Calculated band gap and effective electron mass in crystals of two elements

Here 13 crystals of two elements are listed with band gap and effective electron mass. These values were calculated in GPAW with GLLB-SC. These calculations start from structures relaxed with HSE06+D3. The column of mean atomic mass needs no calculation. The formula fixes it.

```
crystal  structure  band gap (eV)  electron mass (mₑ)  mean atomic mass (u)
SnO           Cmce           2.64                0.34                  67.4
PtS2     CdI2 type           1.05                0.32                  86.4
SnSe2       P6_3mc           1.29                0.34                  92.2
CO2         rutile          11.30                0.79                  14.7
Se2C      P4_2/mnm           3.74                1.40                  56.7
Se2C        rutile           3.74                1.40                  56.7
TiS3        P2_1/m           0.69                0.77                  36.0
As2Se3        C2/m           1.12                0.17                  77.4
CS2       P4_2/mnm           4.78                1.79                  25.4
SO2           Aea2           4.79                3.14                  21.4
HfSe2    CdI2 type           1.18                0.50                 112.1
GaSe         P-6m2           1.84                0.15                  74.3
MoS2      P6_3/mmc           1.52                0.63                  53.4
```

The band gap and the effective electron mass tend to rise together in this table. The tendency fails for GaSe and TiS3. The band gap is 1.84 eV for GaSe and 0.69 eV for TiS3. The effective electron mass is 0.15 mₑ for GaSe and 0.77 mₑ for TiS3, so that of GaSe is smaller. Of the crystals in the table, CO2 has the largest band gap, at 11.30 eV. The smallest band gap belongs to TiS3, at 0.69 eV.